## Calculated maximum gap near the Fermi level and defect formation energy of point defects in crystals that contain zinc

For 18 point defects in crystals that contain zinc, the table gives the maximum gap near the Fermi level and defect formation energy obtained from PBE calculations in VASP.

<table>
<tr><th>crystal</th><th>crystal structure</th><th>defect</th><th>max. gap near the Fermi level (eV)</th><th>defect formation energy (eV)</th></tr>
<tr><td>Mg5Zn2O7</td><td>C2/m</td><td>O vacancy (next to 4 Mg and 2 Zn), cell of 41 atoms</td><td>2.475</td><td>5.286</td></tr>
<tr><td>Zn4SiGeO8</td><td>I-4</td><td>O vacancy (next to 1 Si), cell of 41 atoms</td><td>2.113</td><td>4.876</td></tr>
<tr><td>MgZn3O4</td><td>Pmm2</td><td>O vacancy (next to 2 Mg and 2 Zn), cell of 31 atoms</td><td>1.742</td><td>4.665</td></tr>
<tr><td>Zn4SeS3</td><td>P3m1</td><td>Zn vacancy (site 2 of 4), cell of 31 atoms</td><td>1.732</td><td>3.601</td></tr>
<tr><td>ZnSe</td><td>wurtzite</td><td>Se vacancy, cell of 35 atoms</td><td>1.556</td><td>3.486</td></tr>
<tr><td>ZnSiN2</td><td>P3m1</td><td>N-on-Si antisite, cell of 36 atoms</td><td>1.502</td><td>3.147</td></tr>
<tr><td>MgZnO2</td><td>Amm2</td><td>O vacancy (site 1 of 6), cell of 23 atoms</td><td>1.456</td><td>4.836</td></tr>
<tr><td>ZnCd3Se3S</td><td>R3m</td><td>Se vacancy, cell of 31 atoms</td><td>1.425</td><td>2.442</td></tr>
<tr><td>Zn3Se2S</td><td>P3m1</td><td>S vacancy, cell of 23 atoms</td><td>1.125</td><td>3.520</td></tr>
<tr><td>ZnCdGeSnO6</td><td>R3</td><td>Sn interstitial, cell of 41 atoms</td><td>1.111</td><td>2.946</td></tr>
<tr><td>MgZn2CdTe4</td><td>P-4m2</td><td>Mg vacancy, cell of 31 atoms</td><td>1.061</td><td>3.373</td></tr>
<tr><td>ZnCd2Se2S</td><td>Imm2</td><td>Zn vacancy, cell of 29 atoms</td><td>0.941</td><td>3.458</td></tr>
<tr><td>MgZnCd2Te4</td><td>Cm</td><td>Cd-on-Mg antisite, cell of 32 atoms</td><td>0.926</td><td>0.813</td></tr>
<tr><td>Zn5Se4S</td><td>R3m</td><td>Zn interstitial, cell of 31 atoms</td><td>0.716</td><td>2.651</td></tr>
<tr><td>Zn2Cd2Te3Se</td><td>Pmm2</td><td>Te-on-Se antisite, cell of 32 atoms</td><td>0.662</td><td>0.376</td></tr>
<tr><td>MgZnCd2S2O2</td><td>Amm2</td><td>Zn interstitial, cell of 33 atoms</td><td>0.549</td><td>1.900</td></tr>
<tr><td>LiZnN</td><td>half-Heusler</td><td>N interstitial, cell of 49 atoms</td><td>0.380</td><td>3.107</td></tr>
<tr><td>ZnHgTeS</td><td>P3m1</td><td>Te vacancy, cell of 35 atoms</td><td>0.302</td><td>1.488</td></tr>
</table>

The maximum gap near the Fermi level ranges from 0.302 eV for the Te vacancy in ZnHgTeS to 2.475 eV for the O vacancy in Mg5Zn2O7. Where the defect formation energy is higher, the maximum gap near the Fermi level is usually larger too. The tendency does not hold for the Zn vacancy in ZnCd2Se2S and the Se vacancy in ZnCd3Se3S. Of the two, the Zn vacancy in ZnCd2Se2S has the higher defect formation energy (3.458 eV against 2.442 eV), while its maximum gap near the Fermi level is smaller: 0.941 eV against 1.425 eV.

For the defects, which are neutral, the energies assume that atoms are exchanged with the pure elements.